I ran PBE0@PBE calculations in GPAW 26.7.0 on 14 films that contain cadmium, and the table below collects their ionisation energy, electron affinity and minimum direct gap. The crystal structures were relaxed beforehand with PBEsol.

```
crystal           crystal structure                     film  ionisation energy (eV)  electron affinity (eV)  minimum direct gap (eV)
RbYCdAs2(010)                Cmc2_1                    7.5 Å                    4.09                   2.372                    1.718
Cd4HgTe5(100)                   I-4                   10.3 Å                    5.96                   3.607                    2.375
CdTe(110)               zinc blende                    6.9 Å                    6.06                   3.115                    2.942
CdPbS2(10-10)                  R-3m                    4.6 Å                    6.19                   3.242                    3.282
Zn2Cd2TeSe3(010)                 Cm                    8.4 Å                    6.48                   3.337                    3.141
MgCdTe2(11-20)                 P3m1                    4.6 Å                    6.65                   2.595                    4.056
CdSe(11-20)                wurtzite                    6.4 Å                    6.79                   3.499                    3.288
ZnCdSe2(010)                     Cm                    6.2 Å                    6.80                   3.280                    3.525
CdS(110)                zinc blende                   10.4 Å                    6.98                   3.761                    3.223
MgCd3O4(010)                   Amm2                   13.0 Å                    7.06                   4.782                    2.279
CdZnS2(11-20)                  P3m1                    5.9 Å                    7.22                   3.145                    4.077
Cd2As2SeO6(110)                   –  11 Å, Se at the surface                    7.50                   3.943                    3.560
Zn3CdO4(010)                     Cm                    5.0 Å                    7.69                   4.059                    3.638
ZnCdF4(100)                    Cmmm                   13.9 Å                   10.41                   5.023                    5.387
```

Of all entries, ZnCdF4(100) shows the largest electron affinity, 5.023 eV. At the other end is RbYCdAs2(010), with 2.372 eV. The ionisation energy and the electron affinity tend to rise together in this table. CdZnS2(11-20) and Cd4HgTe5(100) do not fit the tendency. With 7.22 eV against 5.96 eV, CdZnS2(11-20) has the higher ionisation energy, while its electron affinity of 3.145 eV is smaller than the 3.607 eV of Cd4HgTe5(100). Averaged over the 3 crystals that contain oxygen, the electron affinity is 4.261 eV, against 3.361 eV for the rest.